## Crystals of space group P4/mmm: volume per atom and density

Using VASP with LAK, the volume per atom and density were calculated for 13 crystals of space group P4/mmm. The table below shows what came out. The mean atomic mass is given for reference. It follows from the formula and is not something the calculations produce.

```json
[
  {"crystal": "CaCuO2", "mean atomic mass (u)": 33.91, "volume per atom (Å³)": 12.09, "density (g/cm³)": 4.658},
  {"crystal": "K2TaNbO6", "mean atomic mass (u)": 44.80, "volume per atom (Å³)": 12.96, "density (g/cm³)": 5.739},
  {"crystal": "Pb2SeS", "mean atomic mass (u)": 131.36, "volume per atom (Å³)": 29.73, "density (g/cm³)": 7.337},
  {"crystal": "InBiN2", "mean atomic mass (u)": 87.95, "volume per atom (Å³)": 15.43, "density (g/cm³)": 9.463},
  {"crystal": "CaTi2PbO6", "mean atomic mass (u)": 43.90, "volume per atom (Å³)": 12.11, "density (g/cm³)": 6.019},
  {"crystal": "AlGaCo2", "mean atomic mass (u)": 53.64, "volume per atom (Å³)": 11.74, "density (g/cm³)": 7.587},
  {"crystal": "CdNiO2", "mean atomic mass (u)": 50.78, "volume per atom (Å³)": 11.81, "density (g/cm³)": 7.142},
  {"crystal": "InAu6Sn", "mean atomic mass (u)": 176.92, "volume per atom (Å³)": 20.55, "density (g/cm³)": 14.296},
  {"crystal": "Sr2SeS", "mean atomic mass (u)": 71.57, "volume per atom (Å³)": 29.87, "density (g/cm³)": 3.979},
  {"crystal": "Al5Mo3", "mean atomic mass (u)": 52.84, "volume per atom (Å³)": 15.42, "density (g/cm³)": 5.689},
  {"crystal": "TiAl2Ag", "mean atomic mass (u)": 52.43, "volume per atom (Å³)": 16.54, "density (g/cm³)": 5.264},
  {"crystal": "CrW3O12", "mean atomic mass (u)": 49.72, "volume per atom (Å³)": 13.49, "density (g/cm³)": 6.122},
  {"crystal": "ReWO6", "mean atomic mass (u)": 58.26, "volume per atom (Å³)": 13.73, "density (g/cm³)": 7.047}
]
```

Comparing any two crystals in the table, the one with the higher mean atomic mass will usually have the larger volume per atom too. This is a general pattern rather than a rule without exceptions. We can see an exception when we compare AlGaCo2 with K2TaNbO6. AlGaCo2 has the higher mean atomic mass (53.64 u against 44.80 u), and yet its volume per atom of 11.74 Å³ is smaller than the 12.96 Å³ of K2TaNbO6. Likewise, ReWO6 and TiAl2Ag do not fit the tendency. The mean atomic mass of ReWO6 (58.26 u) is higher than that of TiAl2Ag (52.43 u), while the volume per atom of ReWO6 (13.73 Å³) is smaller than the volume per atom of TiAl2Ag (16.54 Å³). If we pick out the 6 crystals that contain oxygen, their mean volume per atom comes to 12.70 Å³. The others have a mean volume per atom of 19.90 Å³. Among these crystals, the volume per atom is largest for Sr2SeS, where it reaches 29.87 Å³. It is smallest for AlGaCo2, at 11.74 Å³.